Here we look at 12 sheets that contain selenium. For each one, the electron affinity, ionisation energy and band gap were computed with WC, using SIESTA, and the results are collected in the table. The geometry of each crystal comes from an earlier relaxation with PBEsol, a separate method.

```
crystal        electron affinity (eV)  ionisation energy (eV)  band gap (eV)
WSe2                            3.537                   5.296           1.76
W3MoSe8                         3.671                   5.338           1.67
WMoSe4                          3.752                   5.378           1.63
WMo3Se8                         3.815                   5.417           1.60
MoSe2                           3.851                   5.454           1.60
BiSbTeSe2                       4.797                   5.706           0.91
BiSbTeSeS                       4.835                   5.851           1.02
Bi2Sb2Te2SeS3                   4.888                   5.940           1.05
Sn3Se4S2                        5.201                   6.085           0.88
GeSn2Se4S2                      5.385                   5.944           0.56
Ge3Sn3Se8S4                     5.431                   5.819           0.39
Ge5SnSe8S4                      5.528                   5.698           0.17
```

The highest ionisation energy belongs to Sn3Se4S2 (6.085 eV), the lowest to WSe2 (5.296 eV). There is a tendency here, though not a strict law. A higher ionisation energy generally goes with a larger electron affinity. Not every pair follows this rule. Bi2Sb2Te2SeS3 has a higher ionisation energy than Ge5SnSe8S4 (5.940 eV against 5.698 eV), yet its electron affinity is smaller: 4.888 eV against 5.528 eV. Averaged over the 6 crystals that contain sulfur, the ionisation energy is 5.889 eV, compared with 5.431 eV for the remaining crystals.